For 10 crystals that contain gallium I calculated the elastic constant C33 and elastic constant C13 with SevenNet-0, running the calculations in SevenNet 0.13.0. The table lists the results. The mean atomic mass is not a result of the calculations. It follows directly from each formula.

```
crystal,structure,C33 (GPa),mean atomic mass (u),C13 (GPa)
LiGaSe2,I-42d,44.7,58.65,27.2
Al2Ga5Sb4As3,R3m,79.4,79.60,31.3
MgScGaC2,P-4m2,225.0,32.60,58.8
ZnGaAu,P-62m,65.3,110.69,65.0
GaInO3,R3c,200.3,46.51,92.8
Y3GaO6,R3,165.4,43.24,93.8
Hf2GaC,P6_3/mmc,176.8,109.68,96.0
ScGaCu2O4,P-3m1,393.4,38.22,97.8
Al4GaInN6,P3m1,336.6,31.38,109.5
LaGa2BiO6,P-3m1,207.2,58.33,131.0
```

Most crystals with a higher elastic constant C33 also come out with a higher elastic constant C13. Compare MgScGaC2 with Y3GaO6. With 225.0 GPa against 165.4 GPa, MgScGaC2 has a higher elastic constant C33, yet its elastic constant C13 of 58.8 GPa is lower than the 93.8 GPa of Y3GaO6. The elastic constant C13 ranges from 27.2 GPa for LiGaSe2 up to 131.0 GPa for LaGa2BiO6.